For 17 crystals of three elements, the effective electron mass, effective hole mass and band gap given here were obtained from PBEsol calculations carried out with GPAW. The mean atomic mass needs no calculation of the crystal and is obtained from the formula alone.

| crystal | structure | electron mass (mₑ) | hole mass (mₑ) | band gap (eV) | mean atomic mass (u) |
|---|---|---|---|---|---|
| FePO3 | R3m | 4.276 | 2.603 | 0.9 | 27.0 |
| WSeO6 | R-3 | 0.999 | 2.166 | 1.4 | 44.9 |
| SiCO4 | P2_1 | 0.587 | 2.508 | 6.3 | 17.3 |
| AlB5N6 | P31m | 0.446 | 0.746 | 4.9 | 13.8 |
| Sr4SeS3 | Pm-3m | 0.395 | 0.471 | 2.3 | 65.7 |
| K3BrO | Pm-3m | 0.349 | 1.177 | 0.9 | 42.6 |
| KNaBr2 | P-3m1 | 0.340 | 1.084 | 4.1 | 55.5 |
| Al4As3P | Amm2 | 0.298 | 0.254 | 1.2 | 45.5 |
| Tl4Au6S5 | P31m | 0.275 | 0.891 | 0.7 | 144.0 |
| CdPb2Te3 | C2 | 0.208 | 0.265 | 0.6 | 151.6 |
| Mg3CdTe4 | Cm | 0.139 | 0.333 | 1.7 | 87.0 |
| ZnIn2S4 | spinel | 0.121 | 0.910 | 1.3 | 60.5 |
| Zn4Te3Se | Amm2 | 0.090 | 0.179 | 0.7 | 90.4 |
| Zn4HgTe5 | I-4 | 0.063 | 0.146 | 0.8 | 110.0 |
| Cd8Se7S | Pm | 0.060 | 0.178 | 0.6 | 92.8 |
| AlInAs2 | I-42d | 0.053 | 0.128 | 0.7 | 72.9 |
| Cd7HgSe8 | Cm | 0.037 | 0.116 | 0.3 | 101.2 |

The effective hole mass is largest for FePO3, at 2.603 mₑ, and smallest for Cd7HgSe8, at 0.116 mₑ. The effective hole mass and the effective electron mass tend to rise together: where the effective hole mass is larger, the effective electron mass is mostly larger too. The tendency does not hold for every pair. ZnIn2S4 has the larger effective hole mass (0.910 mₑ against 0.254 mₑ for Al4As3P), yet its effective electron mass of 0.121 mₑ is smaller than that of Al4As3P, at 0.298 mₑ. Averaged over the 4 entries that contain oxygen, the effective hole mass is 2.114 mₑ, compared with 0.439 mₑ for the rest.